# Computed density of states near the Fermi level and mean nearest-neighbour distance for films with (110) faces that contain boron

For 6 films with (110) faces that contain boron I have computed the density of states near the Fermi level and mean nearest-neighbour distance with PBEsol, using GPAW. The results are collected in the table below.

| crystal | crystal structure | film | DOS within 0.2 eV of the Fermi level (states/eV per atom) | mean nearest-neighbour distance (Å) |
|---|---|---|---|---|
| LaB6(110) | Pm-3m | 11.7 Å | 0.209 | 1.857 |
| ScTaB2(110) | Pmn2_1 | 8.4 Å | 0.525 | 2.067 |
| BeAlB(110) | half-Heusler | 7.0 Å | 0.074 | 2.095 |
| FeCoB(110) | Fmmm | 5.3 Å | 0.904 | 2.037 |
| FeNiB(110) | Fmmm | 5.3 Å | 0.766 | 2.042 |
| MoB4(110) | Immm | 5.1 Å | 0.395 | 1.805 |

The density of states near the Fermi level ranges from 0.074 states/eV per atom for BeAlB(110) to 0.904 states/eV per atom for FeCoB(110). I have looked for a pattern linking density of states near the Fermi level and mean nearest-neighbour distance in these data and found none that is clear.